**Crystals of space group C2/m that contain nitrogen compared by formation energy and mean nearest-neighbour distance**

Each row of the table belongs to one of 11 crystals of space group C2/m that contain nitrogen and gives formation energy and mean nearest-neighbour distance, calculated with PET-OMat-S in UPET.

| crystal | formation energy (eV/atom) | mean nearest-neighbour distance (Å) |
|---|---|---|
| Zr8C3N5 | -1.5250 | 2.308 |
| Sc2AlN3 | -1.6518 | 2.139 |
| ZrTi3N4 | -1.7537 | 2.118 |
| Y2ScAl2N5 | -1.4265 | 2.102 |
| Nb3Cr2N5 | -0.7327 | 2.098 |
| Nb2AlN3 | -1.0158 | 2.088 |
| Hf2TiN3 | -1.7934 | 2.191 |
| YSc2Al3N6 | -1.3024 | 2.071 |
| Sc5InN6 | -1.5836 | 2.240 |
| YAl4N5 | -1.2201 | 2.019 |
| Ti3Cr2N5 | -1.2498 | 2.041 |

- On the whole, the crystals with a higher formation energy are those with a smaller mean nearest-neighbour distance, with some exceptions.
- Compare Zr8C3N5 with ZrTi3N4: Zr8C3N5 has the higher formation energy, -1.5250 eV/atom against -1.7537 eV/atom, and still its mean nearest-neighbour distance (2.308 Å) is larger than that of ZrTi3N4 (2.118 Å).
- With -0.7327 eV/atom, Nb3Cr2N5 has the highest formation energy in the table, while Hf2TiN3 has the lowest, -1.7934 eV/atom.